I ran HSE06@PBE calculations in GPAW 26.7.0 for 9 crystals with the cubic perovskite structure. The table gives their minimum direct gaps. The structures were not relaxed with the method used here. That step was done with PBE. The mean atomic mass column comes straight from the formula, not from any calculation.

| crystal | mean atomic mass (u) | minimum direct gap (eV) |
|---|---|---|
| CsSnBr3 | 98 | 1.244 |
| LiTaO3 | 47 | 4.902 |
| LiZnF3 | 26 | 3.273 |
| NaNbO3 | 33 | 4.253 |
| RbPbCl3 | 80 | 2.766 |
| CaSnO3 | 41 | 4.021 |
| RbSnCl3 | 62 | 1.387 |
| MgHfO3 | 50 | 2.680 |
| SrSnO3 | 51 | 3.441 |

The minimum direct gap of LiTaO3 is the largest here, 4.902 eV. The minimum direct gap of CsSnBr3 is the smallest, 1.244 eV. Crystals with a higher mean atomic mass mostly have a smaller minimum direct gap. It is a tendency, not a strict rule. LiTaO3 is one case that doesn't fit. Its mean atomic mass of 47 u is higher than the 26 u of LiZnF3. Its minimum direct gap of 4.902 eV is larger than the 3.273 eV of LiZnF3. For the 5 crystals that contain oxygen, I get a mean minimum direct gap of 3.859 eV. The remaining ones give 2.167 eV.